Maximum atomic spin moment and density of states near the Fermi level computed for films that contain cobalt

For 21 films that contain cobalt I have put together the maximum atomic spin moment and density of states near the Fermi level below. None of these numbers are measured. They come from PBEsol calculations run in GPAW with local orbitals.

```
crystal         crystal structure                    film  max. spin moment of an atom (μB)  DOS within 0.2 eV of the Fermi level (states/eV per atom)
Al2CoRu(110)              Heusler                   4.1 Å                             1.004                                                       1.31
Al2CoPt(001)                 P2_1                   4.7 Å                             0.833                                                       0.78
CoCu(100)                  P4/nmm                   5.4 Å                             1.760                                                       0.99
CoPt(11-20)               WC type                   5.4 Å                             2.012                                                       1.43
CoSi2(110)                 P4/mmm                   9.5 Å                             0.009                                                       0.49
VCo2Sn(110)               Heusler                   4.2 Å                             0.074                                                       1.31
CoAg(111)                       –  8 Å, Ag at the surface                             1.628                                                       0.46
CoO(001)                rock salt                   6.2 Å                             2.488                                                       1.70
CoRu(111)                       –  8 Å, Ru at the surface                             1.072                                                       1.53
CoCu4(100)                   C2/m                   7.3 Å                             1.530                                                       0.82
FeCoPt2(110)                 Pmmm                   6.5 Å                             2.973                                                       1.01
Co5Ir(010)                   Cmmm                   5.3 Å                             1.875                                                       1.78
AlCo2Pt(100)               I4/mmm                   3.6 Å                             1.488                                                       1.18
MnCo2Si(110)              Heusler                   3.9 Å                             3.219                                                       0.91
FeCoB2(010)                Pmc2_1                   3.9 Å                             2.229                                                       0.93
Fe5Co2(110)                  C2/m                   3.8 Å                             2.688                                                       1.05
Co2Ag(110)                 I4/mmm                   7.5 Å                             1.785                                                       0.79
FeCo(110)               CsCl type                   4.0 Å                             2.760                                                       0.63
MnGaCo2(110)              Heusler                   4.0 Å                             3.086                                                       1.25
Al2Co(11-20)            CdI2 type                   4.1 Å                             1.331                                                       0.89
HfCoIrSi2(110)               Cmme                   4.8 Å                             0.002                                                       0.92
```

In this table the density of states near the Fermi level and the maximum atomic spin moment show no clear relation to each other. Averaged over the 3 crystals that contain silicon, the density of states near the Fermi level is 0.77 states/eV per atom. For the remaining crystals the mean is 1.10 states/eV per atom.